## Crystals that contain bismuth: mean nearest-neighbour distance and band gap

Here are 8 crystals that contain bismuth with their mean nearest-neighbour distance and band gap. These values come from LDA calculations run in CP2K.

```
crystal	mean nearest-neighbour distance (Å)	band gap (eV)
In4BiSb3 (Pmm2)	2.808	0.00
ScBiO3 (P4mm)	2.044	1.11
Bi8Te9 (R-3m)	3.081	0.00
Ga4In4Bi3SbAs4 (R3m)	2.545	0.00
NaBiO3 (R-3c)	2.136	0.47
Ge2BiSbTe2Se3 (Cm)	2.684	0.00
ScFeBiSbO6 (R3)	2.018	0.98
CuBiSbCl (P3m1)	2.527	0.51
```

With a mean nearest-neighbour distance of 2.545 Å for Ga4In4Bi3SbAs4 and 2.527 Å for CuBiSbCl, the two are close in that respect, yet the band gap is quite different (0.00 eV versus 0.51 eV). There is a general tendency for the band gap to be smaller when the mean nearest-neighbour distance is larger, but it is a tendency, not a strict rule. Compare ScBiO3 with ScFeBiSbO6. Although ScBiO3 has the larger mean nearest-neighbour distance, 2.044 Å against 2.018 Å, its band gap of 1.11 eV is larger than that of ScFeBiSbO6, 0.98 eV.